Crystals that contain niobium: maximum zone-centre phonon frequency without LO shift and volume per atom

The table below lists the maximum zone-centre phonon frequency without LO shift and volume per atom of 8 crystals that contain niobium, all calculated with PBEsol in the unnamed plane-wave code.

```
crystal,structure,"max. phonon at Γ, no LO shift (cm⁻¹)",volume per atom (Å³)
NbTlO3,Pbcm,892.9,17.693
Ti2NbGe6,C222,284.7,15.591
Ta2NbAl12W,Pmmm,382.3,15.405
TaNbRu3W,P4mm,201.0,15.253
NbAlNiRu,P4mm,328.8,13.730
NbSbO4,Pna2_1,880.8,13.438
HfTaNb2C4,P4/mmm,652.6,11.255
Ta2NbC3,I4/mmm,644.1,10.969
```

I don't see any clear relation between volume per atom and maximum zone-centre phonon frequency without LO shift in this table. NbTlO3 has the highest maximum zone-centre phonon frequency without LO shift in the table at 892.9 cm⁻¹, and TaNbRu3W the lowest at 201.0 cm⁻¹.